We calculated the density of states near the Fermi level, change in volume per atom and distance to the site's neighbours of 8 point defects in crystals that contain zirconium with r2SCAN+D3(BJ), using the unnamed code, and collect the results in the table below.

| crystal | crystal structure | defect | DOS within 0.4 eV of the Fermi level (states/eV per atom) | change in volume (%) | mean distance to neighbours (Å) |
|---|---|---|---|---|---|
| Zr2Hf2NbN5 | R3m | P-doped, cell of 40 atoms | 0.300 | 2.624 | 2.4499 |
| ZrTe2 | CdI2 type | Bi-doped, cell of 27 atoms | 0.283 | −0.965 | 2.9918 |
| ZrMo3Te8 | Pm | P-doped, cell of 24 atoms | 0.503 | −0.235 | 2.4747 |
| ZrTiSe4 | P2/m | S-doped, cell of 24 atoms | 0.169 | −0.651 | 2.4748 |
| ZrHf3Nb4N8 | P-6m2 | O-doped, cell of 32 atoms | 0.345 | 0.191 | 2.2740 |
| ZrMoN2 | P-6m2 | B-doped, cell of 36 atoms | 0.457 | 0.521 | 2.2851 |
| Zr3Te2 | I4/mmm | Se-doped, cell of 25 atoms | 0.581 | −1.174 | 2.7688 |
| ZrHfTe2Se2 | P3m1 | 12.5% Bi | 0.224 | −0.341 | 3.0651 |

Of all entries, the change in volume per atom is largest for P-doped Zr2Hf2NbN5, at 2.624 %, and smallest for Se-doped Zr3Te2, at −1.174 %. In general, the change in volume per atom decreases as the distance to the site's neighbours increases, so that a larger distance to the site's neighbours mostly goes with a smaller change in volume per atom.

Comparing P-doped Zr2Hf2NbN5 and O-doped ZrHf3Nb4N8 shows a deviation from this behaviour, since P-doped Zr2Hf2NbN5 combines a larger distance to the site's neighbours (2.4499 Å against 2.2740 Å) with a change in volume per atom that is larger (2.624 % against 0.191 %). Although the distance to the site's neighbours is almost identical for P-doped Zr2Hf2NbN5 (2.4499 Å) and P-doped ZrMo3Te8 (2.4747 Å), the change in volume per atom differs markedly, at 2.624 % and −0.235 %, respectively.